Calculated net spin moments per atom of crystals of space group Fmmm

Runs with PBE in the unnamed code give the net spin moments per atom of 10 crystals of space group Fmmm shown below. The formula alone fixes the mean atomic mass, so no calculation enters that column.

| crystal | mean atomic mass (u) | net moment per atom (μB) |
|---|---|---|
| Mn | 54.9 | 0.0 |
| Co | 58.9 | 0.0 |
| Cd3FeO4 | 57.1 | 0.3 |
| FeNi8Pt7 | 118.2 | 0.7 |
| Fe2PdPt5 | 149.2 | 1.0 |
| FePd2Pt | 115.9 | 1.0 |
| CdFe3O4 | 43.0 | 1.2 |
| MnFe4Co6Ni5 | 57.8 | 1.6 |
| Mn7FeNi8 | 56.9 | 2.2 |
| Fe5Co2 | 56.7 | 2.3 |

The table shows no consistent connection between net spin moment per atom and mean atomic mass.